# Calculated values: electron affinity, band gap and surface energy of films with (110) faces

The following table gives calculated electron affinity, band gap and surface energy for 10 films with (110) faces. The calculations used WC as implemented in SIESTA 5.4.2.

```json
[
  {"crystal": "Sr2SnO4(110)", "crystal structure": "Cmce", "film": "5.2 Å", "electron affinity (eV)": 2.131, "band gap (eV)": 2.12, "surface energy (J/m²)": 1.17},
  {"crystal": "LiZnP(110)", "crystal structure": "half-Heusler", "film": "18.3 Å", "electron affinity (eV)": 2.890, "band gap (eV)": 1.11, "surface energy (J/m²)": 0.78},
  {"crystal": "GaAs(110)", "crystal structure": "zinc blende", "film": "16.1 Å", "electron affinity (eV)": 3.957, "band gap (eV)": 0.88, "surface energy (J/m²)": 0.71},
  {"crystal": "SnS2(110)", "crystal structure": "I-42d", "film": "13.6 Å", "electron affinity (eV)": 5.035, "band gap (eV)": 1.34, "surface energy (J/m²)": 0.60},
  {"crystal": "CuInS2(110)", "crystal structure": "I-42d", "film": "7.9 Å", "electron affinity (eV)": 4.387, "band gap (eV)": 0.84, "surface energy (J/m²)": 0.55},
  {"crystal": "SnS(110)", "crystal structure": "Pnma", "film": "5.6 Å", "electron affinity (eV)": 4.161, "band gap (eV)": 0.87, "surface energy (J/m²)": 0.55},
  {"crystal": "GaCuSe2(110)", "crystal structure": "I-42d", "film": "5.9 Å", "electron affinity (eV)": 4.663, "band gap (eV)": 0.68, "surface energy (J/m²)": 0.43},
  {"crystal": "TlCuSe2(110)", "crystal structure": "I-42d", "film": "4.1 Å", "electron affinity (eV)": 4.718, "band gap (eV)": 0.27, "surface energy (J/m²)": 0.33},
  {"crystal": "CdCN2(110)", "crystal structure": "I-42d", "film": "10.3 Å", "electron affinity (eV)": 3.474, "band gap (eV)": 2.44, "surface energy (J/m²)": 0.30},
  {"crystal": "K2IBr(110)", "crystal structure": "P4/mmm", "film": "11.9 Å", "electron affinity (eV)": 1.403, "band gap (eV)": 3.62, "surface energy (J/m²)": 0.16}
]
```

The surface energy is highest for Sr2SnO4(110), with 1.17 J/m², and lowest for K2IBr(110), with 0.16 J/m². In these crystals, the electron affinity and the surface energy do not appear to be related in any clear way.